This table gathers calculated electron affinity, minimum direct gap and ionisation energy for 10 films with (11-20) faces. The calculations were done in CP2K with LDA. The geometries were not relaxed in this step, but earlier with PBEsol.

| crystal | crystal structure | film | electron affinity (eV) | minimum direct gap (eV) | ionisation energy (eV) |
|---|---|---|---|---|---|
| VGaC2(11-20) | P6_3mc | 8.2 Å | 4.395 | 0.441 | 4.7 |
| GaIn2As2P(11-20) | P3m1 | 8.3 Å | 4.105 | 1.027 | 5.1 |
| ScAlO3(11-20) | R3c | 7.6 Å | 3.276 | 3.617 | 6.9 |
| MgO(11-20) | wurtzite | 9.9 Å | 2.967 | 2.873 | 5.8 |
| Al3In2Sb5(11-20) | R3m | 4.5 Å | 3.911 | 1.406 | 5.2 |
| Sc2SeSO(11-20) | P6_3mc | 7.1 Å | 3.555 | 1.831 | 5.2 |
| GaAlN2(11-20) | P3m1 | 4.7 Å | 4.150 | 1.588 | 5.7 |
| InAlSb2(11-20) | P3m1 | 11.2 Å | 4.099 | 1.105 | 5.0 |
| AlGaAsN(11-20) | P3m1 | 7.0 Å | 4.070 | 0.901 | 5.0 |
| AlGa2As2P(11-20) | P3m1 | 7.9 Å | 4.249 | 1.411 | 5.3 |

Of the crystals in the table, VGaC2(11-20) has the largest electron affinity, at 4.395 eV, and MgO(11-20) has the smallest electron affinity, at 2.967 eV. On the whole, the electron affinity goes down as the minimum direct gap goes up: where the minimum direct gap is larger, the electron affinity tends to be smaller. AlGa2As2P(11-20) and AlGaAsN(11-20) go against this. Although AlGa2As2P(11-20) has the larger minimum direct gap of the two, 1.411 eV against 0.901 eV, its electron affinity is larger, 4.249 eV against 4.070 eV. Among the crystals that contain oxygen, 3 in all, the mean electron affinity is 3.266 eV, while the remaining crystals average 4.140 eV.